## Surface energy, electron affinity and band gap of films with (001) faces

Surface energy, electron affinity and band gap, calculated with PBE+D3 in CP2K, for 7 films with (001) faces. Values are below.

```
crystal     crystal structure    film  surface energy (J/m²)  electron affinity (eV)  band gap (eV)
AlNO4(001)               P2_1   7.9 Å                  -1.07                    6.63           1.65
KF(001)             rock salt  13.5 Å                   0.33                    0.60           5.29
CaSe(001)           rock salt   8.8 Å                   0.58                    2.44           2.44
SrCO3(001)               Pnma  12.7 Å                   0.76                    0.59           3.81
TeO2(001)            P4_32_12   5.6 Å                   0.98                    5.48           0.82
GeO2(001)            P4_12_12   9.0 Å                   1.50                    5.90           2.03
SnO2(001)              rutile   9.6 Å                   1.96                    6.15           0.41
```

For electron affinity, AlNO4(001) is at the top with 6.63 eV and SrCO3(001) at the bottom with 0.59 eV. Crystals with a larger electron affinity mostly have a smaller band gap. Not without exceptions. AlNO4(001) and TeO2(001) go against this. Electron affinity: 6.63 eV for AlNO4(001), 5.48 eV for TeO2(001). Band gap: 1.65 eV for AlNO4(001), 0.82 eV for TeO2(001). So AlNO4(001) has the larger electron affinity but the larger band gap.